The volume per atom, longitudinal speed of sound, transverse speed of sound and estimated Vickers hardness were calculated for 10 crystals of three elements. The method is MACE-MPA-0+D3(BJ). The program is MACE.

| crystal | structure | volume per atom (Å³) | longitudinal speed of sound (km/s) | transverse speed of sound (km/s) | estimated Vickers hardness (GPa) |
|---|---|---|---|---|---|
| Si3GeC4 | P-43m | 10.72 | 10.14 | 6.1 | 22 |
| Al8AsP7 | Cm | 20.42 | 7.84 | 4.1 | 6 |
| Al4AsP3 | P-43m | 20.73 | 7.53 | 3.9 | 6 |
| Ga5BN6 | R3 | 10.23 | 7.22 | 4.1 | 15 |
| Al2AsP | R3m | 21.35 | 6.88 | 3.5 | 6 |
| Ga5AsP4 | Cm | 20.73 | 5.64 | 3.1 | 6 |
| In2BP3 | Imm2 | 20.16 | 4.89 | 2.4 | 4 |
| In4As3P | P-43m | 27.96 | 4.15 | 2.0 | 3 |
| AlGa4Sb5 | I-4m2 | 28.74 | 4.13 | 2.2 | 4 |
| AlGa5Sb6 | C222 | 28.73 | 4.11 | 2.2 | 4 |

The largest value of the longitudinal speed of sound is 10.14 km/s, for Si3GeC4. The smallest is 4.11 km/s, for AlGa5Sb6. The transverse speed of sound and the longitudinal speed of sound tend to rise together. A higher transverse speed of sound mostly goes with a higher longitudinal speed of sound. AlGa5Sb6 is an exception. Its transverse speed of sound is higher than that of In4As3P (2.2 km/s against 2.0 km/s). But its longitudinal speed of sound is lower: 4.11 km/s against 4.15 km/s.